Listed below are 9 films with (001) faces, each with its surface energy and mean nearest-neighbour distance, all calculated with PET-OMat-S as implemented in UPET.

| crystal | crystal structure | film | surface energy (J/m²) | mean nearest-neighbour distance (Å) |
|---|---|---|---|---|
| CoSi(001) | P2_13 | 13.3 Å | 1.88 | 2.2957 |
| CoPd(001) | Fd-3m | 3.8 Å | 1.71 | 2.4380 |
| PtSi(001) | Pnma | 11.8 Å | 1.38 | 2.4327 |
| Al4Co(001) | I4/m | 7.5 Å | 0.97 | 2.4348 |
| ZrTiO4(001) | P2/c | 10.2 Å | 0.97 | 1.9440 |
| NiAs2(001) | Pa-3 | 8.7 Å | 0.67 | 2.3272 |
| Ti3Te4(001) | C2/m | 6.2 Å | 0.61 | 2.6379 |
| LaSb(001) | rock salt | 13.1 Å | 0.48 | 3.2279 |
| Pb3TeSe2(001) | Immm | 19.8 Å | 0.35 | 3.0296 |

A larger mean nearest-neighbour distance is, for the most part, accompanied by a lower surface energy. CoPd(001) departs from this tendency. Its mean nearest-neighbour distance is larger than that of NiAs2(001) (2.4380 Å against 2.3272 Å), yet its surface energy is higher (1.71 J/m² against 0.67 J/m²).